For 7 crystals that contain scandium, the mean nearest-neighbour distance and density were obtained from vdW-DF3-opt1 calculations in Quantum ESPRESSO and are collected in the following table. Unlike the other columns, the mean atomic mass is determined by the composition alone and was not calculated.

```json
[
  {"crystal": "ScGeBiTe4 (I-4m2)", "mean nearest-neighbour distance (Å)": 2.9253, "density (g/cm³)": 6.39, "mean atomic mass (u)": 119.57},
  {"crystal": "Sc2GeTe4 (I-4m2)", "mean nearest-neighbour distance (Å)": 2.8903, "density (g/cm³)": 5.63, "mean atomic mass (u)": 96.13},
  {"crystal": "Sc2GeTe (R-3m)", "mean nearest-neighbour distance (Å)": 2.7695, "density (g/cm³)": 5.34, "mean atomic mass (u)": 72.54},
  {"crystal": "Sc2Se3 (Pnma)", "mean nearest-neighbour distance (Å)": 2.7307, "density (g/cm³)": 5.28, "mean atomic mass (u)": 65.37},
  {"crystal": "Sc2GeSe (R-3m)", "mean nearest-neighbour distance (Å)": 2.7012, "density (g/cm³)": 4.98, "mean atomic mass (u)": 60.38},
  {"crystal": "Sc2GeS (R-3m)", "mean nearest-neighbour distance (Å)": 2.6505, "density (g/cm³)": 4.31, "mean atomic mass (u)": 48.65},
  {"crystal": "MgScNO (P4/mmm)", "mean nearest-neighbour distance (Å)": 2.1793, "density (g/cm³)": 3.93, "mean atomic mass (u)": 24.82}
]
```

The mean nearest-neighbour distance ranges from 2.1793 Å for MgScNO to 2.9253 Å for ScGeBiTe4. When the crystals are sorted by mean nearest-neighbour distance, they appear in exactly the same order as when sorted by mean atomic mass, without exception.